**Calculated minimum direct gap and formation energy for crystals that contain sodium**

Here we have 10 crystals that contain sodium, and for each one the table lists the minimum direct gap and formation energy, which we calculated with LDA in CP2K 2026.2.

```
crystal	minimum direct gap (eV)	formation energy (eV/atom)
NaCl (Cmcm)	4.40	-1.942
Na2MgC2O6 (R-3)	4.71	-2.091
KNaZrN2 (P-4m2)	1.90	-0.700
Na2ZnSe2 (Ibam)	1.84	-0.928
NaGaSeS (R3m)	0.83	-0.841
Na2CaSe2 (Ibam)	2.01	-1.288
NaMgSb (P4/nmm)	1.13	-0.516
NaBiS2 (P4/mmm)	0.37	-0.737
NaBiO3 (R3c)	0.58	-1.187
Na4SnO3 (Cc)	2.00	-1.516
```

For minimum direct gap, the two ends are Na2MgC2O6 at 4.71 eV and NaBiS2 at 0.37 eV. There's a tendency here in the other direction. Where the formation energy is higher, the minimum direct gap is usually smaller. Not every crystal fits, though. KNaZrN2 has a formation energy of −0.700 eV/atom against −1.187 eV/atom for NaBiO3, but its minimum direct gap, at 1.90 eV, is larger than the 0.58 eV of NaBiO3. Likewise for NaMgSb and NaBiS2: NaMgSb comes with the higher formation energy (−0.516 eV/atom versus −0.737 eV/atom), and still the minimum direct gap of NaMgSb is larger than that of NaBiS2, 1.13 eV as opposed to 0.37 eV.